For 12 films that contain nickel, the density of states near the Fermi level and net spin moment per atom were calculated with PBEsol using SIESTA, and the results are collected in the following table.

\begin{tabular}{lrrrr}
\hline
crystal & crystal structure & film & DOS within 0.2 eV of the Fermi level (states/eV per atom) & net moment per atom (μB) \\
\hline
Ni2Pd(11-20) & P-3m1 & 5.2 Å & 1.886 & 0.617 \\
CoNi3(100) & I4/mmm & 6.9 Å & 1.500 & 0.959 \\
CoNiPt(110) & I4mm & 3.7 Å & 1.452 & 1.061 \\
CoNi4(100) & C2/m & 10.6 Å & 1.392 & 0.874 \\
MnNi3(111) & Cu3Au type & 6.1 Å & 1.391 & 1.307 \\
Co3Ni2Pt(001) & – & 10 Å, Co at the surface & 1.296 & 1.201 \\
CoNiPd2(110) & Pmm2 & 4.3 Å & 1.249 & 0.814 \\
FeNiPt2(110) & Pmmm & 4.3 Å & 1.168 & 1.175 \\
Co2Ni2Cu(001) & Immm & 18.6 Å & 1.141 & 0.914 \\
CoNiCu2(110) & Pmmm & 6.1 Å & 1.119 & 0.546 \\
FeCoNi(100) & I4mm & 6.1 Å & 1.003 & 1.721 \\
MnNiAs2(11-20) & – & 7 Å, Mn at the surface & 0.718 & 0.584 \\
\hline
\end{tabular}

No clear relation between net spin moment per atom and density of states near the Fermi level appears in this table. FeCoNi(100) has the largest net spin moment per atom in the table, 1.721 μB, and CoNiCu2(110) the smallest net spin moment per atom, 0.546 μB.